## Computed net spin moments per atom, crystals that contain lanthanum

The table gives net spin moments per atom for 17 crystals that contain lanthanum, calculated with PBE in FLEUR. Relaxation of the structures was done first, with PBEsol. Mean atomic mass is not a calculated result. It follows from the formula.

```
crystal      structure  mean atomic mass (u)  net moment per atom (μB)
La2CeH9          P-3m1                 35.58                      0.08
La2AlFeO6        Fm-3m                 45.66                      0.49
La2TiFeO6        Fm-3m                 47.75                      0.40
La2CrNiO6          R-3                 48.45                      0.40
LaFeO3            R-3c                 48.55                      0.58
La2AlRuO6        Fm-3m                 50.19                      0.07
LaEuO3            P3m1                 67.77                      1.20
LaZnCo2Ni2        Ama2                 73.26                      0.40
LaZnCo4          P-6m2                 73.34                      0.75
La4Mn3FeSi4      I-42m                 74.05                      0.41
La2MnCoSiGe       Pmm2                 82.07                      0.11
LaNdS2          P4/mmm                 86.82                      0.92
LaGdNi4          F-43m                 88.49                      1.18
LaGdPd4          F-43m                120.31                      1.17
LaSmSb2Te2        P4mm                131.33                      0.87
LaSm              R-3m                144.63                      3.21
LaGdAu4          F-43m                180.67                      1.19
```

At the top of the range in net spin moment per atom stands LaSm, with 3.21 μB. At the bottom stands La2AlRuO6, with 0.07 μB. As a rule, though with exceptions, a crystal with a larger net spin moment per atom here also has a higher mean atomic mass. LaFeO3 and La2MnCoSiGe are an exception. The net spin moment per atom of LaFeO3, 0.58 μB, exceeds that of La2MnCoSiGe, 0.11 μB, yet the mean atomic mass of LaFeO3 is lower: 48.55 u against 82.07 u. Likewise for LaEuO3 and LaSmSb2Te2. The net spin moment per atom of LaEuO3 is larger (1.20 μB against 0.87 μB), but its mean atomic mass is lower (67.77 u against 131.33 u). For LaGdPd4 and LaGdAu4 the net spin moment per atom is nearly equal, 1.17 μB against 1.19 μB, whilst the mean atomic mass is 120.31 u against 180.67 u.

These calculations say nothing about whether each crystal can be made. Some have only ever existed on paper.